Calculated values: formation energy and volume per atom of crystals of space group Imm2 that contain nitrogen

Calculation setup: PBEsol, code Quantum ESPRESSO 7.5. The table gives formation energy and volume per atom for 7 crystals of space group Imm2 that contain nitrogen. Mean atomic mass is fixed by composition and is listed for reference, not as a result.

```
crystal    formation energy (eV/atom)  mean atomic mass (u)  volume per atom (Å³)
Si3Ge3N8                       -0.628                    30                  9.11
Nb2CrCN2                       -0.796                    46                 10.03
V4Ni4N                         -0.163                    50                 11.01
AlIn2P2N                       -0.245                    55                 19.58
In3AsN2                         0.025                    75                 18.83
In3AsPN                        -0.004                    77                 22.38
In7As3P3N                      -0.104                    81                 24.76
```

The formation energy of In3AsN2 is the highest in the set (0.025 eV/atom), and that of Nb2CrCN2 is the lowest (-0.796 eV/atom). As a rule, formation energy and mean atomic mass go up together here: a higher formation energy mostly comes with a higher mean atomic mass. Compare In3AsN2 with In7As3P3N: formation energy 0.025 eV/atom against -0.104 eV/atom, so In3AsN2 has the higher formation energy. Its mean atomic mass, 75 u, is still lower than the 81 u of In7As3P3N. 4 of the crystals contain indium. Their mean formation energy is -0.082 eV/atom, compared with -0.529 eV/atom for the rest.